The 9 films with (100) faces in the table below were calculated with r2SCAN in the unnamed code, and for each we give the mean nearest-neighbour distance, density of states near the Fermi level, work function and surface energy.

| crystal | crystal structure | film | mean nearest-neighbour distance (Å) | DOS within 0.2 eV of the Fermi level (states/eV per atom) | work function (eV) | surface energy (J/m²) |
|---|---|---|---|---|---|---|
| NbWO4(100) | Cmmm | 7.0 Å | 1.939 | 0.698 | 5.322 | 1.52 |
| Al4Cu3(100) | C2/m | 17.4 Å | 2.564 | 0.328 | 4.364 | 1.12 |
| TiNiGe2(100) | Pmn2_1 | 9.8 Å | 2.452 | 0.497 | 4.360 | 1.16 |
| Pt3W(100) | I4/mmm | 3.9 Å | 2.585 | 0.766 | 5.576 | 2.23 |
| BaCa5(100) | C2/m | 9.8 Å | 3.895 | 1.540 | 2.830 | 0.46 |
| LuC2(100) | I4/mmm | 5.3 Å | 1.662 | 0.292 | 3.319 | 1.45 |
| RuB2(100) | Pmmn | 5.7 Å | 1.850 | 0.334 | 5.090 | 2.67 |
| Ag2Mo3(100) | C2/m | 6.8 Å | 2.546 | 0.963 | 4.407 | 2.87 |
| NiCu5(100) | C2/m | 6.1 Å | 2.485 | 0.464 | 4.908 | 1.61 |

Crystals with a higher surface energy mostly show a larger work function too, although not every pair need follow this. One exception is given by Ag2Mo3(100) and NbWO4(100): the surface energy is higher for Ag2Mo3(100) (2.87 J/m²) than for NbWO4(100) (1.52 J/m²), while the work function is smaller for Ag2Mo3(100) (4.407 eV) than for NbWO4(100) (5.322 eV). Looking at the work function, the largest value belongs to Pt3W(100) (5.576 eV) and the smallest to BaCa5(100) (2.830 eV).